**Volume per atom, maximum zone-centre phonon frequency without LO shift, elastic constant C33 and elastic constant C44 of crystals of three elements**

Using the unnamed code with r2SCAN+D3(BJ), volume per atom, maximum zone-centre phonon frequency without LO shift, elastic constant C33 and elastic constant C44 were calculated for 10 crystals of three elements. The table gives the results.

| crystal | volume per atom (Å³) | max. phonon at Γ, no LO shift (cm⁻¹) | C33 (GPa) | C44 (GPa) |
|---|---|---|---|---|
| In2TeSe (R3m) | 32.621 | 213.7 | 28.56 | 9 |
| Bi2Sb2S3 (R-3m) | 27.627 | 250.8 | 29.16 | 23 |
| SnSeS (P3m1) | 24.623 | 318.9 | 28.18 | 9 |
| MoSiSn (P3_212) | 16.172 | 342.1 | 352.80 | 111 |
| PtSnS4 (P3m1) | 21.072 | 366.0 | 30.38 | 11 |
| W4TeS7 (P3m1) | 18.768 | 437.1 | 54.80 | 17 |
| Al4Se3S (P3m1) | 24.121 | 474.9 | 33.97 | 8 |
| Ba6GaN5 (P6_3/mcm) | 24.500 | 603.7 | 109.16 | 6 |
| Sc3In2N5 (I4/mmm) | 11.760 | 646.7 | 350.98 | 153 |
| LiWO3 (R-3c) | 10.297 | 831.1 | 278.54 | 127 |

Broadly, where the elastic constant C44 is higher, the volume per atom is smaller. Bi2Sb2S3 and Al4Se3S go against this: Bi2Sb2S3 has the higher elastic constant C44 (23 GPa against 8 GPa), yet its volume per atom is larger, 27.627 Å³ against 24.121 Å³. Mean elastic constant C44: 14 GPa for the 5 crystals that contain sulfur, 81 GPa for all others. At 153 GPa, the elastic constant C44 of Sc3In2N5 is the highest in the set, while Ba6GaN5 sits at the bottom with 6 GPa.